For 7 crystals that contain molybdenum, we calculated the mean nearest-neighbour distance and formation energy. The calculations used LDA and were carried out in GPAW 26.7.0. The mean atomic mass is not a computed result. It follows directly from each formula.

```
crystal    structure  mean atomic mass (u)  mean nearest-neighbour distance (Å)  formation energy (eV/atom)
Al5Mo         P6_322                    38                                2.717                     −0.2463
Ti2MoSiC2      P-6m2                    41                                2.175                     −0.7247
Ta2VMoSi8     P4/mmm                    61                                2.573                     −0.5002
TiMo       CsCl type                    72                                2.683                     −0.0705
Ta2MoN3        P-6m2                    83                                2.179                     −1.2611
Mo6SiGe         Pm-3                    85                                2.484                     −0.2994
NbMo7           C2/m                    96                                2.695                     −0.0506
```

The mean nearest-neighbour distance spans a range from 2.175 Å for Ti2MoSiC2 to 2.717 Å for Al5Mo. There is a clear tendency here. The formation energy is usually higher when the mean nearest-neighbour distance is larger. Compare Al5Mo with TiMo. The mean nearest-neighbour distance is 2.717 Å for Al5Mo and 2.683 Å for TiMo. The formation energy is −0.2463 eV/atom for Al5Mo and −0.0705 eV/atom for TiMo. So Al5Mo has the larger mean nearest-neighbour distance but the lower formation energy. A similar mean nearest-neighbour distance does not guarantee a similar formation energy. Ti2MoSiC2 and Ta2MoN3 show this, with mean nearest-neighbour distance values of 2.175 Å and 2.179 Å but formation energy values of −0.7247 eV/atom and −1.2611 eV/atom.